### Crystals that contain manganese compared by minimum optical phonon frequency, maximum zone-centre phonon frequency without LO shift, net spin moment per atom and mean nearest-neighbour distance

The table lists the minimum optical phonon frequency, maximum zone-centre phonon frequency without LO shift, net spin moment per atom and mean nearest-neighbour distance of 14 crystals that contain manganese, calculated with r2SCAN in the unnamed code.

```
crystal       structure  min. optical phonon at Γ (cm⁻¹)  max. phonon at Γ, no LO shift (cm⁻¹)  net moment per atom (μB)  mean nearest-neighbour distance (Å)
MnPtSn     half-Heusler                            157.1                                   177                       1.3                                 2.69
MnGaInTe4           I-4                             52.3                                   205                       0.7                                 2.68
MnPt3        Cu3Au type                            119.2                                   207                       1.2                                 2.76
MnSe          NiAs type                             93.1                                   217                       0.0                                 2.70
MnNiSb     half-Heusler                            180.7                                   232                       1.4                                 2.55
MnNi2Ge         Heusler                            147.9                                   252                       1.1                                 2.50
MnAlFe2         Heusler                            157.7                                   317                       1.9                                 2.53
MnCo5Ni2         I4/mmm                            124.3                                   326                       1.8                                 2.50
Mn2C             I4/mcm                            123.9                                   406                       1.7                                 2.17
MnO            wurtzite                             98.4                                   442                       2.5                                 2.06
MnCoF6              R-3                            130.2                                   580                       0.8                                 1.84
MnIn2O4          spinel                             84.1                                   582                       0.0                                 2.11
MnFeF6              R-3                           −403.1                                   591                       1.1                                 1.91
Li2MnN2           P-3m1                            327.3                                   688                       0.6                                 1.94
```

Where the maximum zone-centre phonon frequency without LO shift is higher, the mean nearest-neighbour distance is mostly smaller. The tendency does not hold for MnPt3 and MnPtSn. Although MnPt3 has the higher maximum zone-centre phonon frequency without LO shift of the two (207 cm⁻¹, 177 cm⁻¹), its mean nearest-neighbour distance of 2.76 Å is larger than the 2.69 Å of MnPtSn. The mean nearest-neighbour distance ranges from 1.84 Å for MnCoF6 to 2.76 Å for MnPt3.

Where a phonon frequency is listed as negative, the frequency is in fact imaginary. It follows that the structure cannot be stable in this form.